Table of maximum shift of a host atom, outward shift of the neighbours and defect formation energy: sulfur vacancies in crystals that contain sulfur

This table collects 14 sulfur vacancies in crystals that contain sulfur. Their maximum shift of a host atom, outward shift of the neighbours and defect formation energy were calculated with GPAW 26.7.0 at the PBE+D3(BJ) level.

```
crystal,crystal structure,defect,max. shift of a host atom (Å),mean outward shift of neighbours (Å),defect formation energy (eV)
WTeS,P-6m2,"S vacancy, cell of 23 atoms",0.04,-0.019,4.08
ZrHfS4,P-3m1,"S vacancy (site 3 of 4), cell of 35 atoms",0.33,0.310,3.58
WMoSeS3,P3m1,"S vacancy (site 3 of 6), cell of 35 atoms",0.03,-0.030,3.56
Mo2Se3S,P-3m1,"S vacancy, cell of 35 atoms",0.12,0.018,3.50
ZrTi2S6,P-3m1,"S vacancy (site 1 of 3), cell of 35 atoms",0.03,0.031,3.44
Ga4Te2SeS,P3m1,"S vacancy, cell of 31 atoms",0.10,-0.092,3.39
Ga4Se3S,P3m1,"S vacancy, cell of 31 atoms",0.15,-0.150,3.35
TaSeS,P6_3mc,"S vacancy, cell of 23 atoms",0.40,0.213,3.27
TaMoS4,P-3m1,"S vacancy (site 2 of 4), cell of 35 atoms",0.35,0.174,3.22
Nb2SeS3,P3m1,"S vacancy (site 2 of 3), cell of 23 atoms",0.32,0.173,2.92
PtS2,CdI2 type,"S vacancy, cell of 26 atoms",0.07,-0.011,2.23
ZrSeS,P-6m2,"S vacancy, cell of 23 atoms",1.08,0.265,2.04
Sn2TeS3,P3m1,"S vacancy (site 3 of 3), cell of 23 atoms",0.70,0.014,1.81
BiSCl,Pnma,"S vacancy, cell of 23 atoms",0.49,-0.213,1.74
```

On the whole, defect formation energy and maximum shift of a host atom move in opposite directions here: a higher defect formation energy usually comes with a smaller maximum shift of a host atom. The trend does not hold for the S vacancy in ZrHfS4 and the S vacancy in PtS2. The S vacancy in ZrHfS4 has a higher defect formation energy than the S vacancy in PtS2 (3.58 eV and 2.23 eV). Its maximum shift of a host atom of 0.33 Å is still larger than the 0.07 Å of the S vacancy in PtS2.

These are neutral defects, and the energies assume atoms are exchanged with the pure elements.